Below you will find density of states near the Fermi level, degree of spin polarisation near the Fermi level and maximum atomic spin moment of 15 crystals of four elements. The numbers come from r2SCAN calculations run in the unnamed plane-wave code. Before these calculations, the structures were relaxed with a different method, PBE. Keep in mind that the mean atomic mass is taken from the formula rather than calculated.

\begin{tabular}{lrrrr}
\hline
crystal & DOS within 0.2 eV of the Fermi level (states/eV per atom) & mean atomic mass (u) & degree of spin polarisation (\%) & max. spin moment of an atom (μB) \\
\hline
ErTlTeSe (R3m) & 0.2 & 145 & 67.1 & 2.9 \\
SrRu2PbO6 (P4mm) & 0.3 & 59 & 65.6 & 1.2 \\
Zr2VCoH6 (Amm2) & 0.3 & 30 & 29.4 & 1.0 \\
Mg2ZrVS6 (R3) & 0.4 & 38 & 99.9 & 1.2 \\
CdCu2GeO4 (P-3m1) & 0.4 & 47 & 61.0 & 0.2 \\
MnAlNiSi (F-43m) & 0.5 & 42 & 65.0 & 0.3 \\
GdZnHgPt (F-43m) & 0.5 & 155 & 3.4 & 7.1 \\
MnCoNiPd (Pmmm) & 0.5 & 70 & 47.1 & 3.8 \\
Fe2Co2Ni3Pt (P4mm) & 0.6 & 75 & 50.1 & 3.2 \\
Mn3Ni3SbP2 (P-6) & 0.6 & 58 & 15.2 & 3.4 \\
La2CoSnO6 (Fm-3m) & 0.6 & 55 & 100.0 & 2.5 \\
BaCu2GeO4 (P-3m1) & 0.6 & 50 & 71.5 & 0.2 \\
CsLiCoF4 (P4/mmm) & 0.6 & 39 & 100.0 & 2.6 \\
FeCoNiPd (P4mm) & 0.8 & 70 & 67.9 & 3.0 \\
Fe3CoNiPt (Amm2) & 0.9 & 80 & 68.0 & 3.1 \\
\hline
\end{tabular}

Sorting by mean atomic mass mostly sorts by maximum atomic spin moment as well: crystals with a higher mean atomic mass generally show a larger maximum atomic spin moment. The trend breaks for ErTlTeSe and Mn3Ni3SbP2. With 145 u against 58 u, the mean atomic mass of ErTlTeSe is higher, while its maximum atomic spin moment of 2.9 μB is smaller than the 3.4 μB of Mn3Ni3SbP2. For maximum atomic spin moment, the mean is 4.5 μB across the 3 crystals that contain platinum and 1.9 μB across the others.